**Values of elastic constant C13, longitudinal speed of sound and shear modulus across crystals that contain nitrogen**

The table lists the elastic constant C13, longitudinal speed of sound and shear modulus of 11 crystals that contain nitrogen, calculated with PET-OMat-S in UPET. Unlike the other columns, the mean atomic mass comes directly from the formula, not from the calculations. The calculations leave open whether every crystal listed can be made. A number of them have not been realised outside computation.

| crystal | structure | C13 (GPa) | mean atomic mass (u) | longitudinal speed of sound (km/s) | shear modulus (GPa) |
|---|---|---|---|---|---|
| NbW3CN3 | P3m1 | 209.26 | 87.31 | 6.4 | 164.6 |
| Zr2MoN3 | P-3m1 | 198.35 | 53.40 | 6.9 | 87.3 |
| Zr2VN3 | P-3m1 | 174.75 | 45.90 | 7.7 | 125.2 |
| Ta2VN3 | P-6 | 150.54 | 75.81 | 6.4 | 149.4 |
| Nb3V2N5 | I4/mmm | 144.52 | 45.06 | 7.8 | 126.8 |
| TiNbN | P3m1 | 123.51 | 51.59 | 7.0 | 83.3 |
| Hf2RuN3 | I4/mmm | 121.25 | 83.35 | 5.7 | 115.8 |
| ZrHfCN | P4/mmm | 103.82 | 73.93 | 6.8 | 166.2 |
| ZnSnN2 | P-4m2 | 103.27 | 53.03 | 5.9 | 68.2 |
| Hf2AlN | P6_3/mmc | 100.05 | 99.49 | 5.2 | 98.0 |
| Y6ScInN8 | R-3m | 78.12 | 50.33 | 7.1 | 104.5 |

Among these crystals, the longitudinal speed of sound of Nb3V2N5 is highest, at 7.8 km/s. That of Hf2AlN is lowest, at 5.2 km/s. Crystals with a higher longitudinal speed of sound tend to have a lower mean atomic mass.

ZrHfCN departs from this trend: its longitudinal speed of sound of 6.8 km/s exceeds the 5.9 km/s of ZnSnN2, yet its mean atomic mass of 73.93 u is higher than the 53.03 u of ZnSnN2. For the 3 crystals that contain hafnium, the longitudinal speed of sound averages 5.9 km/s, compared with 6.9 km/s for the rest.